The mean nearest-neighbour distances of crystals of space group P3m1

Below you will find 15 crystals of space group P3m1. Their mean nearest-neighbour distances were calculated with SevenNet-l3i5, and SevenNet 0.13.0 was the program used. The mean atomic mass in the table is not a calculated result. It follows directly from the chemical formula.

| crystal | mean atomic mass (u) | mean nearest-neighbour distance (Å) |
|---|---|---|
| NbCrC | 52.30 | 2.05 |
| WSiC2 | 58.99 | 1.91 |
| Cu4SiGeO8 | 34.49 | 1.82 |
| TiTaAl2 | 70.70 | 2.80 |
| Mg8SeS7 | 31.11 | 2.47 |
| CoNiCuIr | 93.35 | 2.48 |
| TiC | 29.94 | 2.08 |
| Zn3CdTe4 | 102.37 | 2.71 |
| CoIrRu | 117.41 | 2.63 |
| La2YScO6 | 50.77 | 2.30 |
| MgCdSe2 | 73.66 | 2.63 |
| La3FeO6 | 56.86 | 2.28 |
| Si2GeSnC2 | 45.26 | 1.99 |
| Al6CoNiRu | 42.29 | 2.43 |
| InCuAu2 | 143.08 | 2.77 |

Next, compare mean nearest-neighbour distance and mean atomic mass. In this table, a larger mean nearest-neighbour distance usually goes along with a higher mean atomic mass. Exceptions do occur, such as Mg8SeS7 compared with WSiC2. With 2.47 Å against 1.91 Å, Mg8SeS7 has the larger mean nearest-neighbour distance, but its mean atomic mass (31.11 u) is lower than that of WSiC2 (58.99 u). A quick scan shows that the mean nearest-neighbour distance ranges from 1.82 Å for Cu4SiGeO8 up to 2.80 Å for TiTaAl2.